Computed elastic constant C44, elastic constant C13, elastic constant C12 and density for a set of crystals of three elements

We report the elastic constant C44, elastic constant C13, elastic constant C12 and density of 9 crystals of three elements, calculated at the Stillinger-Weber level with LAMMPS 22 Jul 2025.

| crystal | structure | C44 (GPa) | C13 (GPa) | C12 (GPa) | density (g/cm³) |
|---|---|---|---|---|---|
| Cd6Te5S | P-4m2 | 26 | 33.88 | 25.40 | 5.8 |
| Cd2HgTe3 | I-4m2 | 21 | 33.27 | 25.61 | 6.6 |
| HgCdTe2 | P-4m2 | 20 | 33.76 | 26.27 | 7.0 |
| Hg6Te5S | P-4m2 | 19 | 38.09 | 30.96 | 8.1 |
| Cd7Se2S5 | R3m | 36 | 30.12 | 33.81 | 5.1 |
| Hg4Te3Se | R3m | 14 | 31.89 | 34.56 | 8.1 |
| Hg5Se4S | I-4m2 | 24 | 44.63 | 35.64 | 8.2 |
| Hg3SeS2 | I-4m2 | 27 | 51.08 | 40.96 | 7.9 |
| CdZnS2 | R3m | 32 | 48.93 | 51.79 | 4.5 |

A higher density is, for the most part, accompanied by a lower elastic constant C44. Comparing Hg5Se4S with HgCdTe2 illustrates a departure from the trend. With a density of 8.2 g/cm³ against 7.0 g/cm³, Hg5Se4S might be expected to follow the pattern, yet its elastic constant C44 of 24 GPa is higher than the 20 GPa found for HgCdTe2. Values of the density range from 4.5 g/cm³ for CdZnS2 to 8.2 g/cm³ for Hg5Se4S.